The density and lattice parameter a of 12 crystals of the Cu3Au type that contain palladium are collected here. Each value is the result of a calculation with MACE-MPA-0 in MACE.

| crystal | density (g/cm³) | a (Å) |
|---|---|---|
| MgPd3 | 8.98 | 3.9896 |
| Co3Pd | 9.67 | 3.6501 |
| VPd3 | 10.27 | 3.9114 |
| PdMo3 | 10.48 | 3.9681 |
| FePd3 | 10.52 | 3.8978 |
| Pd3Rh | 11.61 | 3.9229 |
| Pd3Ru | 11.71 | 3.9057 |
| PdRh3 | 11.93 | 3.8660 |
| PdRu3 | 11.99 | 3.8429 |
| HfPd3 | 12.83 | 4.0086 |
| PdPt3 | 18.48 | 3.9611 |
| PdIr3 | 19.54 | 3.8720 |

Among these crystals, HfPd3 has the largest lattice parameter a (4.0086 Å) and Co3Pd the smallest lattice parameter a (3.6501 Å). The lattice parameter a does not follow the density in any consistent way here.